Calculated values of Young's modulus, Poisson's ratio and longitudinal speed of sound follow for 8 crystals of space group P6_3/mmc. Method: PET-OMAD-S. Program: UPET.

| crystal | Young's modulus (GPa) | Poisson's ratio | longitudinal speed of sound (km/s) |
|---|---|---|---|
| Ti3SiC2 | 318.8 | 0.2074 | 8.805 |
| Ti3GaC2 | 276.6 | 0.2067 | 7.594 |
| Ta2Al3C4 | 355.8 | 0.2228 | 7.046 |
| AlInS3 | 80.8 | 0.3365 | 5.632 |
| LaRu3SiGe | 195.4 | 0.3090 | 5.488 |
| LiAlGa | 40.8 | 0.3723 | 4.554 |
| KCuP | 47.7 | 0.3249 | 4.550 |
| LiCdSn | 39.2 | 0.3743 | 3.425 |

The tendency is for the Young's modulus to be higher in crystals whose longitudinal speed of sound is higher. Ti3SiC2 goes against this. Its longitudinal speed of sound is higher than that of Ta2Al3C4 (8.805 km/s against 7.046 km/s), yet its Young's modulus is lower (318.8 GPa against 355.8 GPa).